# Density of states near the Fermi level and net spin moment per atom calculated for crystals that contain manganese

This memo collects calculated density of states near the Fermi level and net spin moment per atom for 10 crystals that contain manganese. The calculations were run with LDA (VWN) in FLEUR. The structures used here come from an earlier relaxation with PBEsol.

\begin{tabular}{lrrr}
\hline
crystal & structure & DOS within 0.2 eV of the Fermi level (states/eV per atom) & net moment per atom (μB) \\
\hline
MnO & rock salt & 0.58 & 2.183 \\
Mn5Co3NiPt & P4mm & 0.89 & 2.107 \\
Mn3Fe3Sn2 & P4mm & 0.77 & 1.600 \\
Mn2Co & Fmmm & 2.04 & 1.005 \\
MnGaSe2Br & P2/m & 0.28 & 0.928 \\
MnGaSe2I & P2/m & 0.37 & 0.889 \\
MnReS4 & P2/m & 0.38 & 0.132 \\
Mn2Te3 & R-3c & 0.83 & 0.000 \\
Mn2S3 & R-3c & 0.64 & 0.000 \\
MnFe2 & CdI2 type & 1.64 & 0.000 \\
\hline
\end{tabular}

No consistent pattern links the net spin moment per atom to the density of states near the Fermi level here.